Crystals of two elements compared by volume per atom, shear modulus and bulk modulus

The table lists the volume per atom, shear modulus and bulk modulus of 8 crystals of two elements, calculated with r2SCAN in the unnamed plane-wave code.

| crystal | structure | volume per atom (Å³) | shear modulus (GPa) | bulk modulus (GPa) |
|---|---|---|---|---|
| TlCl | rock salt | 33.3 | 7 | 22.1 |
| PdPb | NiAs type | 22.0 | 24 | 92.6 |
| Sc2Se3 | Immm | 24.5 | 35 | 52.1 |
| Al2Pt | antifluorite | 17.1 | 45 | 141.9 |
| Ti3W5 | R32 | 16.2 | 45 | 228.8 |
| Al2Ru | Pnma | 13.8 | 95 | 177.8 |
| FeSi2 | P4/mmm | 12.2 | 146 | 201.6 |
| WO2 | rutile | 11.0 | 164 | 317.1 |

The extremes of bulk modulus are WO2 with 317.1 GPa and TlCl with 22.1 GPa. Crystals with a higher bulk modulus mostly have a smaller volume per atom. Compare Ti3W5 with Al2Ru: the bulk modulus is 228.8 GPa and 177.8 GPa respectively, so Ti3W5 has the higher bulk modulus, yet its volume per atom is larger (16.2 Å³ against 13.8 Å³).